This table reports calculated minimum direct gap, electron affinity and ionisation energy for 9 films with (001) faces. All values come from MS2 calculations performed in VASP. The geometries were taken from an earlier relaxation with PBEsol.

```
crystal        crystal structure                    film  minimum direct gap (eV)  electron affinity (eV)  ionisation energy (eV)
SiO2(001)                      –   9 Å, O at the surface                    4.022                     4.3                     8.3
RbTcO4(001)               I4_1/a                   9.8 Å                    3.825                     3.9                     7.7
WPbO4(001)                I4_1/a                  11.9 Å                    3.066                     4.2                     7.2
RbCl(001)              rock salt                  16.4 Å                    5.429                     0.8                     6.2
MgS(001)               rock salt                   5.2 Å                    4.076                     2.2                     6.0
Bi2Se3(001)                 Pnma                  11.4 Å                    1.355                     4.3                     5.5
ZnO(001)               rock salt                   6.4 Å                    2.374                     4.3                     5.1
HfTiO4(001)                 P2_1                  15.1 Å                    2.882                     1.6                     4.5
Sr2PbSe3(001)                  –  9 Å, Sr at the surface                    1.349                     2.7                     4.1
```

In the majority of cases, the crystals of higher ionisation energy are also those of larger minimum direct gap. One departure from the trend concerns SiO2(001) and RbCl(001). With 8.3 eV against 6.2 eV, SiO2(001) has the higher ionisation energy, but its minimum direct gap (4.022 eV) is smaller than that of RbCl(001) (5.429 eV). The ionisation energy ranges from 4.1 eV for Sr2PbSe3(001) to 8.3 eV for SiO2(001).